Calculations with PBEsol in Quantum ESPRESSO 7.5 gave the density of states near the Fermi level and substitution energy listed here for 13 tantalum-doped crystals.

| crystal | crystal structure | defect | DOS within 0.4 eV of the Fermi level (states/eV per atom) | substitution energy (eV) |
|---|---|---|---|---|
| NbWS4 | – | Ta-doped, sheet, cell of 36 atoms | 0.429 | 0.02 |
| Nb3Al | Pm-3n | Ta-doped, cell of 32 atoms | 1.250 | 0.08 |
| Nb2Cr2CN | P4mm | Ta-doped, cell of 24 atoms | 0.444 | -0.13 |
| TiNiSi2 | P4/mmm | Ta-doped, cell of 32 atoms | 0.506 | 0.94 |
| ZrVN2 | P-3m1 | Ta-doped, −4.5% biaxial strain in the (0001) plane, cell of 36 atoms | 0.518 | 0.19 |
| CrSi2 | I4/mmm | Ta-doped, cell of 27 atoms | 0.234 | 0.75 |
| NbCrN | P4/nmm | Ta-doped, cell of 24 atoms | 0.387 | -0.01 |
| IrO2 | P4_2/mnm | Ta-doped, cell of 24 atoms | 0.402 | -5.84 |
| TiC | rock salt | Ta-doped, cell of 32 atoms | 0.174 | -0.03 |
| HfTiN2 | P4/mmm | Ta-doped, cell of 32 atoms | 0.385 | 1.37 |
| W7Mo | C2/m | Ta-doped, cell of 24 atoms | 0.477 | -0.51 |
| Zr3NbC4 | R-3m | Ta-doped, cell of 32 atoms | 0.252 | 0.38 |
| TiMo7 | Cmmm | Ta-doped, cell of 32 atoms | 0.535 | 0.20 |

Here the density of states near the Fermi level shows no consistent relation to the substitution energy. Ta-doped Nb3Al has the highest density of states near the Fermi level, 1.250 states/eV per atom, while Ta-doped TiC has the lowest, 0.174 states/eV per atom. Each defect is neutral, and its energy assumes that atoms are exchanged with the pure elements.